**Calculated outward shift of the neighbours and maximum shift of a host atom for point defects in crystals that contain indium**

The table below lists the outward shift of the neighbours and maximum shift of a host atom of 11 point defects in crystals that contain indium. All values were calculated with r2SCAN in VASP.

| crystal | crystal structure | defect | mean outward shift of neighbours (Å) | max. shift of a host atom (Å) |
|---|---|---|---|---|
| Cs2InAgBr6 | Fm-3m | In vacancy, cell of 39 atoms | 0.289 | 0.29 |
| In2AsP | Pm | In-on-P antisite (site 2 of 3), cell of 24 atoms | 0.164 | 0.19 |
| YScAlInN4 | P2/m | Sc-on-Al antisite, cell of 32 atoms | 0.073 | 0.10 |
| Ga2In2AsP3 | R3m | As-on-P antisite (next to 4 Ga), cell of 32 atoms | 0.053 | 0.06 |
| SrInSn | P6_3/mmc | Sr vacancy (next to 6 Sn), cell of 35 atoms | -0.034 | 0.11 |
| Y2Sc2InN5 | R3m | Sc-on-Y antisite (site 1 of 2), cell of 30 atoms | -0.067 | 0.08 |
| In5Sn | R32 | Sn vacancy, cell of 23 atoms | -0.077 | 0.13 |
| LiIn | CsCl type | In vacancy, cell of 31 atoms | -0.090 | 0.09 |
| Ga2InAu2 | P6_3/mmc | Ga-on-In antisite, cell of 30 atoms | -0.100 | 0.10 |
| In5As4P | R3m | In vacancy (site 4 of 5), cell of 29 atoms | -0.218 | 0.24 |
| Al3In2As4P | Imm2 | In vacancy (next to 4 As), cell of 29 atoms | -0.231 | 0.26 |

The In vacancy in Cs2InAgBr6 has the largest maximum shift of a host atom in the table (0.29 Å), while the smallest maximum shift of a host atom belongs to the As-on-P antisite in Ga2In2AsP3 (0.06 Å). No clear tendency links the maximum shift of a host atom to the outward shift of the neighbours in these results.